# Crystals of space group R3m: volume per atom, formation energy and density

For 12 crystals of space group R3m, the table gives the volume per atom, formation energy and density as calculated with PBE in VASP 6.6.1. Mean atomic mass is fixed by the formula and is not a result of the calculations.

<table>
<tr><th>crystal</th><th>volume per atom (Å³)</th><th>formation energy (eV/atom)</th><th>mean atomic mass (u)</th><th>density (g/cm³)</th></tr>
<tr><td>GaBPN</td><td>12.03</td><td>-0.423</td><td>31</td><td>4.3</td></tr>
<tr><td>V3RuO6</td><td>20.41</td><td>-1.683</td><td>35</td><td>2.8</td></tr>
<tr><td>AlIn3N4</td><td>14.68</td><td>-0.182</td><td>53</td><td>6.0</td></tr>
<tr><td>Ge9Sn</td><td>25.38</td><td>0.024</td><td>77</td><td>5.1</td></tr>
<tr><td>AlIn3As4</td><td>28.02</td><td>-0.281</td><td>84</td><td>5.0</td></tr>
<tr><td>GeSnTeS</td><td>27.01</td><td>-0.231</td><td>88</td><td>5.4</td></tr>
<tr><td>AlIn6As7</td><td>28.70</td><td>-0.262</td><td>89</td><td>5.1</td></tr>
<tr><td>ZnPb4Se4S4</td><td>28.32</td><td>-0.147</td><td>103</td><td>6.0</td></tr>
<tr><td>AgPb4Se4S4</td><td>29.05</td><td>-0.055</td><td>106</td><td>6.1</td></tr>
<tr><td>LaTlSeS</td><td>31.24</td><td>-1.494</td><td>114</td><td>6.0</td></tr>
<tr><td>ZrHfWMo3</td><td>18.32</td><td>-0.154</td><td>124</td><td>11.2</td></tr>
<tr><td>Ge2Sn3Pb9</td><td>39.32</td><td>0.218</td><td>169</td><td>7.1</td></tr>
</table>

A higher mean atomic mass tends to go with a higher density. Compare AlIn6As7 and AlIn3N4: the mean atomic mass of AlIn6As7 is higher (89 u against 53 u), but its density is lower (5.1 g/cm³ against 6.0 g/cm³). The lower density of AlIn6As7 comes from its larger volume per atom: 28.70 Å³, against 14.68 Å³ for AlIn3N4. This outweighs its heavier atoms. The highest density belongs to ZrHfWMo3 at 11.2 g/cm³, the lowest density to V3RuO6 at 2.8 g/cm³.

Measured volumes are usually slightly smaller than those from PBE, so its densities are slightly low.